# Computed volume per atom, density and formation energy across crystals of space group R3m

Here are calculated values for 10 crystals of space group R3m, covering volume per atom, density and formation energy, obtained with revPBE using SIESTA. The mean atomic mass is included for reference and follows from the formula, not from any calculation.

\begin{tabular}{lrrrr}
\hline
crystal & volume per atom (Å³) & mean atomic mass (u) & density (g/cm³) & formation energy (eV/atom) \\
\hline
Hg5Te2Se2S & 32.07 & 144.8 & 7.5 & -0.35 \\
Cd5Te2Se2S & 32.01 & 100.7 & 5.2 & -0.52 \\
Zn5Te2Se2S & 25.87 & 77.2 & 5.0 & -0.58 \\
Al3Ga2As3P2 & 23.22 & 50.7 & 3.6 & -0.48 \\
Ge3Sn3C2 & 21.43 & 74.8 & 5.8 & 0.51 \\
Al6GaP7 & 21.26 & 32.0 & 2.5 & -0.62 \\
ZrSi3O8 & 20.57 & 25.3 & 2.0 & -2.68 \\
AlIn4As2N3 & 20.30 & 67.8 & 5.5 & 0.03 \\
AlIn4P2N3 & 19.24 & 59.0 & 5.1 & -0.03 \\
TaNb2VN4 & 10.48 & 59.2 & 9.4 & -1.02 \\
\hline
\end{tabular}

The density is highest for TaNb2VN4, at 9.4 g/cm³, and lowest for ZrSi3O8, at 2.0 g/cm³. There is a general tendency for the mean atomic mass to be higher where the density is higher, with some exceptions. The trend breaks for TaNb2VN4 relative to Cd5Te2Se2S, where a higher density (9.4 g/cm³ rather than 5.2 g/cm³) comes with a mean atomic mass that is lower, namely 59.2 u rather than 100.7 u. The reason Cd5Te2Se2S ends up less dense than TaNb2VN4 despite its heavier atoms is that each atom occupies more space, 32.01 Å³ compared with 10.48 Å³. Density is the mean atomic mass over the volume per atom, so the extra volume outweighs the extra mass. The mean density is 6.7 g/cm³ over the 3 crystals that contain nitrogen and 4.5 g/cm³ over the others.